This table holds calculated values for 10 sheets that contain arsenic. It gives their mean nearest-neighbour distance, layer spacing and energy above the bulk. SevenNet-0+D3(BJ) in SevenNet was used.

```json
[
  {"crystal": "NaBiAsBr", "form": "3 layers", "mean nearest-neighbour distance (Å)": 2.78, "layer spacing (Å)": 7.4283, "energy above the bulk (J/m²)": 0.906},
  {"crystal": "AsPO4", "form": "2 layers", "mean nearest-neighbour distance (Å)": 1.60, "layer spacing (Å)": 4.0325, "energy above the bulk (J/m²)": 0.796},
  {"crystal": "SbAsO4", "form": "2 layers", "mean nearest-neighbour distance (Å)": 1.77, "layer spacing (Å)": 5.4719, "energy above the bulk (J/m²)": 0.526},
  {"crystal": "As2S3", "form": "2 layers", "mean nearest-neighbour distance (Å)": 2.31, "layer spacing (Å)": 4.7061, "energy above the bulk (J/m²)": 0.456},
  {"crystal": "As2Se3", "form": "3 layers", "mean nearest-neighbour distance (Å)": 2.49, "layer spacing (Å)": 4.8602, "energy above the bulk (J/m²)": 0.451},
  {"crystal": "Si3Ge3As2P4", "form": "2 layers", "mean nearest-neighbour distance (Å)": 2.32, "layer spacing (Å)": 6.7081, "energy above the bulk (J/m²)": 0.417},
  {"crystal": "SiPbAs2", "form": "3 layers", "mean nearest-neighbour distance (Å)": 2.45, "layer spacing (Å)": 8.4711, "energy above the bulk (J/m²)": 0.372},
  {"crystal": "GeAsSe", "form": "2 layers", "mean nearest-neighbour distance (Å)": 2.41, "layer spacing (Å)": 5.9108, "energy above the bulk (J/m²)": 0.347},
  {"crystal": "LuTlAsCl", "form": "4 layers", "mean nearest-neighbour distance (Å)": 2.83, "layer spacing (Å)": 7.8952, "energy above the bulk (J/m²)": 0.302},
  {"crystal": "SbAsI6", "form": "2 layers", "mean nearest-neighbour distance (Å)": 2.82, "layer spacing (Å)": 6.9082, "energy above the bulk (J/m²)": 0.210}
]
```

Crystals with a larger mean nearest-neighbour distance mostly have a larger layer spacing. Compare As2Se3 and Si3Ge3As2P4. As2Se3 has a larger mean nearest-neighbour distance, 2.49 Å against 2.32 Å. Yet its layer spacing is smaller, 4.8602 Å against 6.7081 Å. The mean nearest-neighbour distance ranges from 1.60 Å for AsPO4 to 2.83 Å for LuTlAsCl.